The following table gathers 6 crystals that contain hafnium, together with their band gaps as calculated at the HSE06 level in VASP 6.6.1. All calculations start from structures that were relaxed with PBE in a previous step. The mean atomic mass in the table is not a result of the calculations, since it follows directly from the chemical formula.

```json
[
  {"crystal": "HfSnSe4", "structure": "Cmmm", "band gap (eV)": 0.0, "mean atomic mass (u)": 102.18},
  {"crystal": "HfSi3O8", "structure": "C2", "band gap (eV)": 6.8, "mean atomic mass (u)": 32.56},
  {"crystal": "HfSi2SnSe8", "structure": "Pmmm", "band gap (eV)": 0.0, "mean atomic mass (u)": 82.09},
  {"crystal": "Hf4SN4O", "structure": "Cm", "band gap (eV)": 4.1, "mean atomic mass (u)": 81.80},
  {"crystal": "SrHf2PbO6", "structure": "Pmm2", "band gap (eV)": 4.6, "mean atomic mass (u)": 74.78},
  {"crystal": "Ba4ZrHf2TiO12", "structure": "I4mm", "band gap (eV)": 4.1, "mean atomic mass (u)": 61.87}
]
```

Crystals with a higher mean atomic mass tend to have a smaller band gap. You can see an exception in SrHf2PbO6 and Ba4ZrHf2TiO12: SrHf2PbO6 has the higher mean atomic mass of the two, 74.78 u compared with 61.87 u, and still its band gap (4.6 eV) is larger than that of Ba4ZrHf2TiO12 (4.1 eV).